Crystals of space group P4/mmm that contain oxygen: density and mean nearest-neighbour distance

Here we look at 15 crystals of space group P4/mmm that contain oxygen. Their density and mean nearest-neighbour distance were calculated with SevenNet-l3i5, using SevenNet 0.13.0, and are given in the table. We did not need any calculation for the mean atomic mass, because it comes straight from the formula.

```
crystal      density (g/cm³)  mean atomic mass (u)  mean nearest-neighbour distance (Å)
Mg6ZnCdO8               4.51                  28.2                                 2.13
LaYTi2O6                5.76                  42.0                                 2.11
ZnCdO2                  7.17                  52.4                                 2.30
Ca2TiSnO6               4.52                  34.3                                 2.12
Sr2TaFeO6               6.45                  50.8                                 2.13
FeNiO2                  6.06                  36.6                                 2.14
Lu2VCrO6                7.97                  54.9                                 2.07
ScPb2SbO6               8.18                  67.7                                 2.18
HfTiPb2O6               9.11                  73.7                                 2.17
Sr2TiVO6                5.08                  37.0                                 2.12
Sr2HfTiO6               6.24                  49.8                                 2.16
LiMg14MnO16             3.55                  20.6                                 2.07
Ba2ScNbO6               5.79                  50.9                                 2.20
LiMg14BiO16             4.10                  25.4                                 2.08
Mg2CdFeO4               4.75                  35.1                                 2.15
```

In general, the density and the mean atomic mass go up together, although not in every case. One case that goes against this is FeNiO2 compared with LaYTi2O6. With a density of 6.06 g/cm³ against 5.76 g/cm³, FeNiO2 has the higher density, but its mean atomic mass of 36.6 u is lower than the 42.0 u of LaYTi2O6.

LaYTi2O6 has heavier atoms than FeNiO2 but still the lower density. The reason is the volume per atom: 12.09 Å³ for LaYTi2O6 compared with 10.04 Å³ for FeNiO2. The 4 crystals that contain magnesium have a mean density of 4.23 g/cm³, compared with 6.58 g/cm³ for the others. The highest density we found belongs to HfTiPb2O6, at 9.11 g/cm³. The lowest belongs to LiMg14MnO16, at 3.55 g/cm³.